# Calculated Debye temperature and shear modulus for crystals that contain hafnium

This table gathers the Debye temperature and shear modulus of 19 crystals that contain hafnium, all computed at the MACE-MPA-0+D3(BJ) level with MACE 0.3.16.

| crystal | elastic Debye temperature (K) | shear modulus (GPa) |
|---|---|---|
| BaHfAl2O6 (P4/mmm) | 548 | 95.9 |
| Ba3HfTi2O9 (Amm2) | 491 | 84.9 |
| HfSi2GeO8 (P-1) | 754 | 149.1 |
| CeHfO4 (P4/mmm) | 425 | 74.6 |
| BaSrHfTiO6 (F-43m) | 543 | 103.3 |
| Sr2HfTiO6 (Amm2) | 521 | 86.8 |
| Ce3HfO8 (C2/m) | 415 | 66.4 |
| HfO2 (fluorite) | 496 | 117.4 |
| Hf3Ge3N4O6 (Amm2) | 424 | 65.5 |
| Mg4HfTiS8 (P222_1) | 275 | 16.9 |
| ZrHfTiGeO8 (I-4) | 532 | 83.4 |
| HfAl2PbO6 (P4/mmm) | 542 | 110.3 |
| BaSr2Hf3O9 (P-3m1) | 490 | 99.7 |
| Ba4Zr3HfO12 (Im-3m) | 501 | 92.0 |
| Hf2AsClO2 (P2_1) | 302 | 45.0 |
| Zr5HfN6O3 (Cm) | 475 | 74.7 |
| MgHfTiO5 (Amm2) | 499 | 66.6 |
| HfGeN2O (Cm) | 349 | 43.6 |
| Mg4HfTiSe8 (P222_1) | 216 | 16.3 |

Broadly speaking, Debye temperature and shear modulus increase together in this table. One departure from the rule concerns ZrHfTiGeO8 and BaSr2Hf3O9. Although ZrHfTiGeO8 has the higher Debye temperature (532 K, compared with 490 K), its shear modulus of 83.4 GPa is lower than the 99.7 GPa of BaSr2Hf3O9.